# Calculated Young's modulus and transverse speed of sound for crystals of two elements

Let's start with the table. It holds the Young's modulus and transverse speed of sound of 8 crystals of two elements, all computed with Tersoff in LAMMPS.

| crystal | structure | Young's modulus (GPa) | transverse speed of sound (km/s) |
|---|---|---|---|
| Si5Ge7 | Cm | 138.3 | 3.7 |
| SiGe7 | P-43m | 138.9 | 3.4 |
| SiC | wurtzite | 431.7 | 7.5 |
| Si11Ge | Cm | 133.2 | 4.5 |
| ZnO | zinc blende | 127.4 | 2.9 |
| SiGe | P-3m1 | 137.1 | 3.8 |
| Si3Ge5 | Amm2 | 106.1 | 3.2 |
| GaAs | wurtzite | 99.9 | 2.7 |

Of all the crystals here, SiC has the highest Young's modulus, at 431.7 GPa, and GaAs has the lowest, at 99.9 GPa. If you sort by transverse speed of sound, the Young's modulus tends to climb along with it. It is a tendency, not a strict rule. One pair that breaks the pattern is Si11Ge and SiGe7. The transverse speed of sound of Si11Ge is 4.5 km/s and that of SiGe7 is 3.4 km/s, yet the Young's modulus of Si11Ge, 133.2 GPa, is lower than the 138.9 GPa of SiGe7.